### Elastic constant C11, minimum optical phonon frequency, density and transverse speed of sound of crystals that contain tellurium

UPET calculations at the PET-OMAD-S level were carried out for 14 crystals that contain tellurium, and the resulting elastic constant C11, minimum optical phonon frequency, density and transverse speed of sound are tabulated below.

```
crystal,structure,C11 (GPa),min. optical phonon at Γ (cm⁻¹),density (g/cm³),transverse speed of sound (km/s)
MoTe3O12,R-3,207.72,92.42,5.4,3.9
Ge2Sn2TeSe3,P4/mmm,132.53,-109.98,6.2,2.0
LiCu2AgTe2,P-3m1,99.76,52.74,7.3,1.4
Cd3TeSe2,P-3m1,92.21,41.78,7.2,1.8
Zn4Te3Se,R3m,88.88,34.20,5.6,2.1
Hg5Te4Se,I4/mmm,78.42,11.30,10.1,1.3
Sn5Te4Se,I4/mmm,74.51,-56.34,6.5,1.8
ZnBeHgTe3,P3m1,71.04,18.11,6.5,1.7
Cu2HgSiTe4,I-42m,70.59,31.27,6.5,1.7
GaIn2Te3,P-3m1,70.35,61.64,6.9,1.7
GaHgSbTe,R3m,67.95,24.25,6.9,1.6
NaAgHgTe2,P-4m2,57.14,31.71,6.6,1.4
ZnPb2Te3,P-3m1,55.13,15.89,8.1,1.2
MgHgTe2,I-42d,42.57,12.74,5.9,1.2
```

Where the elastic constant C11 is higher, the transverse speed of sound is, as a rule, higher too. An exception is formed by LiCu2AgTe2 and Sn5Te4Se: the elastic constant C11 of LiCu2AgTe2 (99.76 GPa) is higher than that of Sn5Te4Se (74.51 GPa), yet its transverse speed of sound (1.4 km/s) is lower than that of Sn5Te4Se (1.8 km/s). Also inconsistent with the tendency are the values for Hg5Te4Se and GaIn2Te3. The transverse speed of sound of Hg5Te4Se is lower (1.3 km/s against 1.7 km/s), even though Hg5Te4Se has the higher elastic constant C11 (78.42 GPa against 70.35 GPa). The phonon frequencies are tabulated with imaginary values given a negative sign. Any such value is to be read as a sign that the structure cannot remain stable in this form.